**Exercise: comparing energy above the bulk, electron affinity, ionisation energy and minimum direct gap across sheets that contain selenium**

The table below lists the energy above the bulk, electron affinity, ionisation energy and minimum direct gap of 15 sheets that contain selenium, all calculated with rev-vdW-DF2 in VASP 6.6.1.

\begin{tabular}{lrrrrr}
\hline
crystal & form & energy above the bulk (J/m²) & electron affinity (eV) & ionisation energy (eV) & minimum direct gap (eV) \\
\hline
BiSb3Te2Se4 & single layer & 0.34 & 4.930 & 5.78 & 1.118 \\
BiSbSe3 & single layer & 0.34 & 5.169 & 5.85 & 1.091 \\
ZrSe2 & single layer & 0.34 & 5.320 & 5.75 & 1.080 \\
BiSb3Se6 & single layer & 0.34 & 5.138 & 5.74 & 0.965 \\
Sc2Ge2Se5 & 2 layers & 0.29 & 5.098 & 5.95 & 0.854 \\
Sb2Se3 & 2 layers & 0.47 & 4.481 & 5.22 & 0.846 \\
PtSe2 & 2 layers & 0.45 & 4.850 & 5.14 & 0.821 \\
PtSeS & 4 layers & 0.46 & 5.470 & 5.65 & 0.736 \\
Hf2Se3S & single layer & 0.32 & 5.242 & 5.80 & 0.638 \\
Pt3Se4S2 & 2 layers & 0.40 & 4.888 & 5.36 & 0.586 \\
SnAsSe3 & 2 layers & 0.25 & 4.903 & 5.35 & 0.576 \\
ZrSe3 & single layer & 0.33 & 5.110 & 5.44 & 0.567 \\
ZrHf2Se6 & single layer & 0.33 & 5.223 & 5.70 & 0.565 \\
MgIn2Se4 & 2 layers & 0.25 & 5.041 & 5.50 & 0.469 \\
GeSnSe4 & single layer & 0.32 & 5.746 & 5.94 & 0.337 \\
\hline
\end{tabular}

- The ionisation energy ranges from 5.14 eV for PtSe2 up to 5.95 eV for Sc2Ge2Se5.
- Crystals with a higher ionisation energy mostly have a larger electron affinity as well.
- A case that runs against it is Sc2Ge2Se5, whose ionisation energy of 5.95 eV exceeds the 5.65 eV of PtSeS, while its electron affinity of 5.098 eV is smaller than the value for PtSeS, 5.470 eV.
- The 3 crystals that contain platinum have a mean ionisation energy of 5.38 eV. The others have a mean of 5.67 eV.